### Calculated density and mean nearest-neighbour distance of crystals of space group P4/nmm

For 11 crystals of space group P4/nmm, the density and mean nearest-neighbour distance were calculated with SevenNet-0. The calculations were run in SevenNet, and the results are collected in the table. The mean atomic mass is not a calculated result but follows from the formula.

| crystal | mean atomic mass (u) | density (g/cm³) | mean nearest-neighbour distance (Å) |
|---|---|---|---|
| MnAgPtPb | 141.27 | 12.39 | 2.8447 |
| SmAsSe | 101.42 | 7.11 | 2.8999 |
| NbGeSb | 95.77 | 8.17 | 2.7745 |
| NiRu | 79.88 | 10.86 | 2.5173 |
| SrAgSF | 61.64 | 5.28 | 2.6043 |
| NdHS | 59.10 | 5.65 | 2.5993 |
| YInN2 | 57.94 | 6.90 | 2.3144 |
| CaNiGe | 57.13 | 4.89 | 2.6210 |
| ZrCoP2 | 53.03 | 6.09 | 2.4417 |
| KLaTiO4 | 41.41 | 4.72 | 2.1267 |
| CoNiSi4 | 38.33 | 4.87 | 2.3221 |

In general, the mean nearest-neighbour distance is larger where the mean atomic mass is higher. An exception is found for NiRu and CaNiGe: the mean atomic mass of NiRu is higher (79.88 u against 57.13 u), yet its mean nearest-neighbour distance is smaller (2.5173 Å against 2.6210 Å). The largest mean nearest-neighbour distance in the table is found for SmAsSe (2.8999 Å), the smallest for KLaTiO4 (2.1267 Å). Whether every one of these crystals can actually be made is not shown by such calculations, and some are known only on paper.